The entries of the following table give the mean nearest-neighbour distance, transverse speed of sound and density of 13 crystals that contain potassium, as computed with PBEsol in VASP.

```
crystal	structure	mean nearest-neighbour distance (Å)	transverse speed of sound (km/s)	density (g/cm³)
KNa2	P6_3/mmc	3.869	1.743	1.01
K2Li2SeS	Imma	2.764	2.640	2.50
K2IF	P4/mmm	3.256	1.740	2.69
RbK3F4	Pm-3m	2.699	2.402	2.94
K3IBr2	P-6m2	3.336	1.492	2.95
KMgF3	cubic perovskite	2.157	3.894	3.16
CsKSnCl6	F-43m	2.702	1.432	3.19
K2MgZnF6	Fm-3m	2.162	3.378	3.60
Rb3KF4	Pm-3m	2.773	2.054	3.62
K3TaO8	I-42m	1.840	2.007	3.94
KNiF3	cubic perovskite	2.166	3.233	4.02
KTaS3	cubic perovskite	2.604	3.114	4.72
K2TaNbO6	Fm-3m	2.158	4.596	5.86
```

On the whole, the mean nearest-neighbour distance runs against the transverse speed of sound, with crystals of higher transverse speed of sound mostly showing a smaller mean nearest-neighbour distance. Comparing KNiF3 with K3TaO8 shows a departure from the tendency: KNiF3 has the higher transverse speed of sound (3.233 km/s versus 2.007 km/s) but the larger mean nearest-neighbour distance (2.166 Å versus 1.840 Å). Among all entries, the highest transverse speed of sound is found for K2TaNbO6 and the lowest transverse speed of sound for CsKSnCl6, with values of 4.596 km/s and 1.432 km/s respectively.